# Values of densities of states near the Fermi level for crystals of four elements

The densities of states near the Fermi level shown here for 6 crystals of four elements come from PBE calculations run in Quantum ESPRESSO 7.5. The crystal structures were relaxed with PBE+D3(BJ) before these calculations. The mean atomic mass is taken from the formula rather than from the calculations.

```json
[
  {"crystal": "NbFeAs2Cl2", "structure": "P-6m2", "DOS within 0.2 eV of the Fermi level (states/eV per atom)": 0.57, "mean atomic mass (u)": 61.58},
  {"crystal": "NbWSe2S2", "structure": "P3m1", "DOS within 0.2 eV of the Fermi level (states/eV per atom)": 0.46, "mean atomic mass (u)": 83.13},
  {"crystal": "Zn2HgAsP", "structure": "P4mm", "DOS within 0.2 eV of the Fermi level (states/eV per atom)": 0.35, "mean atomic mass (u)": 87.45},
  {"crystal": "NbWSe3S", "structure": "P3m1", "DOS within 0.2 eV of the Fermi level (states/eV per atom)": 0.46, "mean atomic mass (u)": 90.95},
  {"crystal": "HfMoTeSe3", "structure": "P3m1", "DOS within 0.2 eV of the Fermi level (states/eV per atom)": 0.39, "mean atomic mass (u)": 106.49},
  {"crystal": "NbBi2SbBr2", "structure": "P-6m2", "DOS within 0.2 eV of the Fermi level (states/eV per atom)": 0.50, "mean atomic mass (u)": 132.07}
]
```

The density of states near the Fermi level doesn't follow the mean atomic mass in any obvious pattern across this table. The highest density of states near the Fermi level in the table belongs to NbFeAs2Cl2, at 0.57 states/eV per atom, and the lowest density of states near the Fermi level belongs to Zn2HgAsP, at 0.35 states/eV per atom.